**Mean nearest-neighbour distance, band gap, electron affinity and ionisation energy calculated for films that contain gallium**

The table below lists the mean nearest-neighbour distance, band gap, electron affinity and ionisation energy of 12 films that contain gallium. All values were calculated with PBE in Quantum ESPRESSO.

```
crystal            crystal structure                     film  mean nearest-neighbour distance (Å)  band gap (eV)  electron affinity (eV)  ionisation energy (eV)
Ga2SbAs(110)                       –   9 Å, As at the surface                                 2.56           0.56                     4.2                   4.724
AlGa2B2P5(11-20)                 R3m                    3.6 Å                                 2.08           1.38                     4.1                   5.447
Ga2O3(100)                         –  12 Å, Ga at the surface                                 1.89           2.03                     5.0                   7.036
LaGaO3(11-20)                   R-3c                    8.4 Å                                 2.04           2.58                     3.5                   6.076
Ga4InAs5(11-20)                  R3m                    8.3 Å                                 2.49           1.03                     3.9                   4.945
AlGa4P5(100)                   I-4m2                    7.8 Å                                 2.35           1.32                     4.1                   5.451
AlGaTlP3(010)                   Imm2                    8.0 Å                                 2.41           1.13                     4.1                   5.183
AlGa2In2P5(11-20)                R3m                    6.0 Å                                 2.42           0.65                     4.8                   5.415
GaP(10-10)                  wurtzite                   13.4 Å                                 2.35           1.38                     3.9                   5.232
Al3Ga2As5(11-20)                 R3m                    8.1 Å                                 2.46           1.10                     4.1                   5.186
AlGaO3(11-20)                    R3c                    9.9 Å                                 1.87           2.17                     4.9                   7.070
Ga2InBi3(100)                  I-4m2                    4.6 Å                                 2.79           0.50                     3.8                   4.331
```

In most cases, a larger mean nearest-neighbour distance goes together with a smaller band gap. Compare LaGaO3(11-20) and Ga2O3(100): the mean nearest-neighbour distance is larger for LaGaO3(11-20) (2.04 Å as opposed to 1.89 Å), yet the band gap of LaGaO3(11-20) is larger, at 2.58 eV against 2.03 eV.